This table gives calculated values of density of states near the Fermi level and lattice parameter a for 9 crystals of space group P4/mmm. The calculations were done with r2SCAN+rVV10+SOC in the unnamed code. Only the mean atomic mass column was not calculated in this way: it is taken from the formula.

```
crystal	DOS within 0.2 eV of the Fermi level (states/eV per atom)	mean atomic mass (u)	a (Å)
Al3Co2Ru	0.3	50.0	2.8813
Al3Ni2Ru	0.3	49.9	2.9622
Al3Rh2Ru	0.2	64.6	2.9748
Al3Cu2Ru	0.2	51.5	3.0070
La2GaIn	0.5	115.6	3.8294
InAg2Au	0.3	131.9	4.0704
GaInAg2	0.3	100.1	4.1556
InAg2Ge	0.3	100.8	4.1763
InAg2Sn	0.3	112.3	4.3653
```

The largest lattice parameter a in this table is that of InAg2Sn, 4.3653 Å, while the smallest is that of Al3Co2Ru, 2.8813 Å. Broadly speaking, where the mean atomic mass is higher, the lattice parameter a is larger as well. Not every pair follows this. The lattice parameter a of La2GaIn (3.8294 Å) is smaller than that of GaInAg2 (4.1556 Å), even though La2GaIn has a higher mean atomic mass, 115.6 u against 100.1 u. The 5 crystals that contain indium have a mean lattice parameter a of 4.1194 Å, while the rest have a mean of 2.9563 Å.